The table lists the maximum shift of a host atom, outward shift of the neighbours and defect formation energy of 11 point defects in crystals that contain strontium. All values were calculated with r2SCAN in the unnamed code.

| crystal | crystal structure | defect | max. shift of a host atom (Å) | mean outward shift of neighbours (Å) | defect formation energy (eV) |
|---|---|---|---|---|---|
| SrTa2O6 | P4/mmm | Ta vacancy, cell of 35 atoms | 1.52 | -0.3 | 16.01 |
| BaSrTi2O6 | R3m | Ti vacancy (site 1 of 2), cell of 39 atoms | 0.17 | 0.1 | 16.00 |
| Sr4SnO6 | R-3c | Sr vacancy (6-fold site), cell of 43 atoms | 0.18 | 0.1 | 7.76 |
| SrCuSb | P6_3/mmc | Sr-on-Sb antisite, cell of 24 atoms | 0.25 | 0.2 | 5.48 |
| SrPt3P | P4/nmm | Sr vacancy, cell of 29 atoms | 0.35 | -0.1 | 3.94 |
| Sr2Au2AsP | P-6m2 | Au-on-As antisite, cell of 24 atoms | 0.13 | 0.1 | 1.33 |
| Sr3CaSi8 | R32 | Si vacancy (site 1 of 2), cell of 23 atoms | 0.57 | 0.0 | 1.19 |
| Sr2AlGa3Au4 | P-4m2 | Ga vacancy (5-fold site), cell of 29 atoms | 0.33 | -0.1 | 1.17 |
| SrLu2O4 | Cmcm | Lu-on-Sr antisite, cell of 28 atoms | 0.26 | -0.2 | 0.80 |
| SrN6 | Fddd | N vacancy (3-fold site), cell of 55 atoms | 0.60 | -0.6 | 0.68 |
| Sr2AlMoO6 | Fm-3m | Al-on-Mo antisite, cell of 40 atoms | 0.13 | 0.0 | -2.96 |

The outward shift of the neighbours is largest for the Sr-on-Sb antisite in SrCuSb and smallest for the N vacancy in SrN6. The two values are 0.2 Å and -0.6 Å. In most cases, where the outward shift of the neighbours is larger, the maximum shift of a host atom is smaller. The trend fails for the Sr-on-Sb antisite in SrCuSb against the Al-on-Mo antisite in Sr2AlMoO6. Outward shift of the neighbours: 0.2 Å and 0.0 Å. Maximum shift of a host atom: 0.25 Å and 0.13 Å. The maximum shift of a host atom of the Sr-on-Sb antisite in SrCuSb is larger despite the larger outward shift of the neighbours. The same break in the trend appears for the Si vacancy in Sr3CaSi8 and the Lu-on-Sr antisite in SrLu2O4. The outward shift of the neighbours of the Si vacancy in Sr3CaSi8 (0.0 Å) is larger than that of the Lu-on-Sr antisite in SrLu2O4 (-0.2 Å). Even so, the maximum shift of a host atom of the Si vacancy in Sr3CaSi8 (0.57 Å) is larger than that of the Lu-on-Sr antisite in SrLu2O4 (0.26 Å).

The defects are neutral. Their energies are for atoms exchanged with the pure elements.